Calculated density, longitudinal speed of sound and elastic constant C13 for crystals that contain carbon

The table below lists the density, longitudinal speed of sound and elastic constant C13 of 7 crystals that contain carbon, all calculated with PET-OMat-S in UPET 0.3.1. Calculations of this kind can't show whether all of these crystals can be made. A few of them exist only on paper so far.

| crystal | structure | density (g/cm³) | longitudinal speed of sound (km/s) | C13 (GPa) |
|---|---|---|---|---|
| Si8PbC | R3m | 3.692 | 5.460 | 62.63 |
| HfTaNb2C4 | R3m | 10.595 | 6.897 | 181.83 |
| Ta3Al3C5 | P6_3/mmc | 9.145 | 6.438 | 135.94 |
| TaVCN | P4/mmm | 10.530 | 6.952 | 121.24 |
| TaNbC | P3m1 | 11.195 | 5.623 | 133.15 |
| TiCrAlC | P-3m1 | 4.598 | 7.903 | 81.20 |
| Hf2SiC | R-3m | 10.530 | 4.874 | 107.23 |

Crystals with a higher density mostly have a higher elastic constant C13 as well, though not in every case. TaVCN doesn't fit that tendency. Its density is higher than that of Ta3Al3C5 (10.530 g/cm³ against 9.145 g/cm³), yet its elastic constant C13 is lower (121.24 GPa against 135.94 GPa). Compare HfTaNb2C4 (density 10.595 g/cm³, elastic constant C13 181.83 GPa) with Hf2SiC (density 10.530 g/cm³, elastic constant C13 107.23 GPa): close in the first, clearly apart in the second.